Crystals that contain antimony: minimum direct gaps

We calculated the minimum direct gaps of 17 crystals that contain antimony with HSE06, using VASP, and collected the results in the table. The crystal structures were relaxed beforehand with another method, PBEsol. The mean atomic mass column needs no calculation of the crystal. The formula fixes it. Whether all of these crystals can be made is beyond what such calculations show, and some are only known on paper.

| crystal | mean atomic mass (u) | minimum direct gap (eV) |
|---|---|---|
| InSb (wurtzite) | 118.3 | 0.5 |
| GaIn4Sb5 (Imm2) | 113.8 | 0.4 |
| Al2Ga3Sb5 (R3m) | 87.2 | 1.1 |
| Al5In2Sb7 (I-4m2) | 86.9 | 1.7 |
| GaInSbP (P3m1) | 84.3 | 0.7 |
| Al5BiSb4 (R3m) | 83.1 | 1.6 |
| InB2Sb2As (Imm2) | 75.8 | 1.5 |
| Al2Ga2Sb3P (P3m1) | 73.7 | 0.6 |
| NaSb (P2_1/c) | 72.4 | 1.2 |
| CuSbSeO (R3m) | 70.1 | 1.9 |
| Ga4SbAsP2 (Pmm2) | 67.2 | 1.3 |
| Ga4SbP3 (P-43m) | 61.7 | 1.1 |
| Al4SbAs3 (Pmm2) | 56.8 | 1.6 |
| BaSb2O6 (P-31m) | 53.0 | 4.8 |
| Li2CuSb (F-43m) | 49.8 | 2.0 |
| Rb2Al2Sb2O7 (P-3m1) | 44.6 | 4.8 |
| Li7SbO6 (R3) | 19.0 | 5.6 |

Start with the extremes: the minimum direct gap is largest for Li7SbO6, at 5.6 eV, and smallest for GaIn4Sb5, at 0.4 eV. In most cases a crystal with a larger minimum direct gap than another has a lower mean atomic mass. An exception is Al5In2Sb7: its minimum direct gap is larger than that of Ga4SbP3 (1.7 eV against 1.1 eV), yet its mean atomic mass is higher (86.9 u against 61.7 u). The 4 crystals that contain oxygen have a mean minimum direct gap of 4.3 eV, the others one of 1.2 eV.